## Films with (010) faces that contain germanium: surface energy, mean nearest-neighbour distance and density of states near the Fermi level

This update covers 9 films with (010) faces that contain germanium, with the surface energy, mean nearest-neighbour distance and density of states near the Fermi level of each calculated with PBE in GPAW.

| crystal | crystal structure | film | surface energy (J/m²) | mean nearest-neighbour distance (Å) | DOS within 0.2 eV of the Fermi level (states/eV per atom) |
|---|---|---|---|---|---|
| MoSiGe(010) | Cmmm | 16.2 Å | 1.6 | 2.600 | 0.325 |
| TiTaSiGe(010) | Cm | 3.6 Å | 1.7 | 2.576 | 1.034 |
| SiGeC(010) | C2/m | 6.9 Å | 1.1 | 1.786 | 0.259 |
| W2Si3Ge(010) | Amm2 | 9.2 Å | 2.1 | 2.544 | 0.554 |
| NiPtSiGe(010) | P2_1/m | 3.6 Å | 1.0 | 2.296 | 0.368 |
| BaScSiGe(010) | Amm2 | 8.5 Å | 0.9 | 2.753 | 0.942 |
| TiPtSiGe(010) | Pmc2_1 | 19.6 Å | 1.4 | 2.511 | 0.659 |
| PdPtSiGe(010) | Pmc2_1 | 12.3 Å | 1.6 | 2.437 | 0.460 |
| Si6GeC(010) | Cm | 9.3 Å | 1.2 | 2.125 | 0.251 |

Of the crystals in the table, BaScSiGe(010) has the largest mean nearest-neighbour distance, at 2.753 Å, and SiGeC(010) the smallest, at 1.786 Å. On the whole, the density of states near the Fermi level follows the mean nearest-neighbour distance upward, although some crystals may not fit the trend. Compare MoSiGe(010) with TiPtSiGe(010). The mean nearest-neighbour distance is larger for MoSiGe(010) (2.600 Å against 2.511 Å), but the density of states near the Fermi level of MoSiGe(010) is lower (0.325 states/eV per atom against 0.659 states/eV per atom). Compare TiTaSiGe(010) and W2Si3Ge(010). Their mean nearest-neighbour distance values, 2.576 Å and 2.544 Å, are nearly equal, whereas their density of states near the Fermi level values, 1.034 states/eV per atom and 0.554 states/eV per atom, are clearly apart.